Crystals of space group Pmmm: calculated Fermi velocity, mean nearest-neighbour distance and lattice parameter b

Calculations with WC, run in GPAW 26.7.0, gave the Fermi velocity, mean nearest-neighbour distance and lattice parameter b of 11 crystals of space group Pmmm, which are listed in the table. Unlike the other columns, the mean atomic mass did not come from the calculations. It followed directly from the formula.

| crystal | mean Fermi velocity (×10⁵ m/s) | mean nearest-neighbour distance (Å) | b (Å) | mean atomic mass (u) |
|---|---|---|---|---|
| TaW2Mo | 7.6 | 2.748 | 4.481 | 161 |
| InCuAgPt | 7.5 | 2.773 | 3.933 | 120 |
| Cu3Pt | 7.0 | 2.546 | 3.540 | 96 |
| AlCuAgPt | 6.9 | 2.643 | 3.861 | 98 |
| TaNbW2 | 6.4 | 2.778 | 4.537 | 160 |
| TaVW2 | 5.0 | 2.724 | 4.450 | 150 |
| TiTaW2 | 4.5 | 2.749 | 4.493 | 149 |
| Cu3Ru | 4.1 | 2.489 | 3.715 | 73 |
| Nb2AlCu | 3.8 | 2.719 | 4.002 | 69 |
| FeNiPdPt | 3.2 | 2.630 | 3.803 | 104 |
| TiAlCoMo | 3.1 | 2.572 | 4.056 | 57 |

The mean nearest-neighbour distance ranged from 2.489 Å for Cu3Ru to 2.778 Å for TaNbW2, so these two crystals had the smallest and the largest mean nearest-neighbour distance in the set. On the whole, the mean nearest-neighbour distance was larger where the lattice parameter b was larger, although the tendency was not strict.

Against this tendency, TaVW2 had a larger lattice parameter b than InCuAgPt (4.450 Å against 3.933 Å) but a mean nearest-neighbour distance that was smaller (2.724 Å against 2.773 Å). The tendency was also broken by TiAlCoMo and AlCuAgPt. At 4.056 Å, the lattice parameter b of TiAlCoMo was larger than the 3.861 Å of AlCuAgPt, but the mean nearest-neighbour distance of TiAlCoMo, at 2.572 Å, was smaller than the 2.643 Å found for AlCuAgPt.